This table collects calculated minimum optical phonon frequency, linear thermal expansion coefficient at 300 K and elastic constant C44 for 17 crystals that contain thallium, obtained with PET-OMAD-S as implemented in UPET 0.3.1. The column of mean atomic mass derives from the chemical formula rather than from the calculations.

```
crystal,structure,min. optical phonon at Γ (cm⁻¹),linear thermal expansion at 300 K (×10⁻⁶/K),mean atomic mass (u),C44 (GPa)
TlCu2S2,I4/mmm,34,25,79.12,16.50
LiTlSe2,I-42d,43,5,92.32,17.17
Tl2CdTe4,I-4,39,9,147.37,18.78
CaTl3,Cu3Au type,52,30,163.30,19.74
GaTlAsP,R3m,41,7,95.00,25.07
LiTlGe,half-Heusler,146,23,94.65,25.28
LuTlSe2,R-3m,42,12,134.32,26.07
YTlSe2,R-3m,44,23,112.81,26.15
LuTlS2,R-3m,43,8,110.87,28.26
LuTlTe2,R-3m,44,14,158.64,28.31
TlSbTe2,R-3m,53,26,145.34,30.28
KTlO2,R-3m,101,18,68.87,30.81
NaTlO2,R-3m,130,20,64.84,31.02
Ca3TlN,Pm-3m,99,12,67.72,34.16
Li2MgTl,Heusler,132,34,60.64,36.90
Y3TlC,Pm-3m,80,8,96.62,60.59
Sc3TlC,Pm-3m,118,8,70.25,78.75
```

Crystals with a higher elastic constant C44 mostly have a higher minimum optical phonon frequency as well. For Y3TlC and LiTlGe, the tendency is reversed. Although Y3TlC has the higher elastic constant C44 (60.59 GPa against 25.28 GPa), its minimum optical phonon frequency of 80 cm⁻¹ is lower than that of LiTlGe, 146 cm⁻¹. Of all entries, LiTlGe has the highest minimum optical phonon frequency (146 cm⁻¹) and TlCu2S2 the lowest (34 cm⁻¹). Replacing one element by the next heavier member of its group does not move the minimum optical phonon frequency consistently one way: LuTlS2 43 cm⁻¹, LuTlSe2 42 cm⁻¹, LuTlTe2 44 cm⁻¹.